For 10 crystals that contain hafnium, the volume per atom and maximum atomic spin moment given below were calculated with PBE using VASP 6.6.1.

```
crystal,structure,volume per atom (Å³),max. spin moment of an atom (μB)
Hf2Cr3B6,Cmmm,10.1,0.0
HfAl2Ni2,Pbcm,14.4,0.0
Hf2TiVS8,Pm,22.4,1.0
Hf2VSb3,Cmcm,21.5,0.0
Hf2VMoN4,P4mm,10.8,1.3
Hf4Ti4In15Co7,Imm2,18.2,0.6
HfVO4,Pc,10.8,1.0
ZrHfFe2Si2,P-62m,14.8,0.8
Hf4MnPb2,I4/mcm,23.4,0.1
Hf5V4Fe11,I4/m,13.7,2.7
```

The largest volume per atom, 23.4 Å³, belongs to Hf4MnPb2, the smallest, 10.1 Å³, to Hf2Cr3B6. No consistent connection between volume per atom and maximum atomic spin moment appears in the table.